## Films with (001) faces that contain tantalum: mean nearest-neighbour distance and surface energy

In this section we turn to 11 films with (001) faces that contain tantalum, whose mean nearest-neighbour distance and surface energy were calculated with EAM using LAMMPS and are set out in the table below.

| crystal | crystal structure | film | mean nearest-neighbour distance (Å) | surface energy (J/m²) |
|---|---|---|---|---|
| TaW6(001) | C2/m | 21.0 Å | 2.73 | 3.0 |
| TaNi3(001) | Pmmn | 4.5 Å | 2.48 | 2.7 |
| TaW2(001) | Fmmm | 6.8 Å | 2.77 | 2.5 |
| Ta6Mo(001) | C2/m | 14.5 Å | 2.79 | 2.4 |
| TaW2Mo(001) | C2/c | 9.0 Å | 2.73 | 2.3 |
| Ta2Mo5(001) | I4/mmm | 11.1 Å | 2.76 | 2.3 |
| TaMo2(001) | Cmcm | 6.7 Å | 2.73 | 2.2 |
| Ta2Mo(001) | Fmmm | 6.8 Å | 2.75 | 2.1 |
| Ta8Au(001) | I4/mmm | 5.1 Å | 2.76 | 2.1 |
| Ta(001) | bcc | 13.1 Å | 2.85 | 2.0 |
| TaNi2(001) | I4/mmm | 11.7 Å | 2.54 | 1.7 |

Among these crystals the surface energy is highest for TaW6(001), at 3.0 J/m², and lowest for TaNi2(001), at 1.7 J/m². No clear connection between the mean nearest-neighbour distance and the surface energy can be made out in this table. Grouping the crystals shows a mean surface energy of 2.6 J/m² for the 3 that contain tungsten, set against 2.2 J/m² for all the others.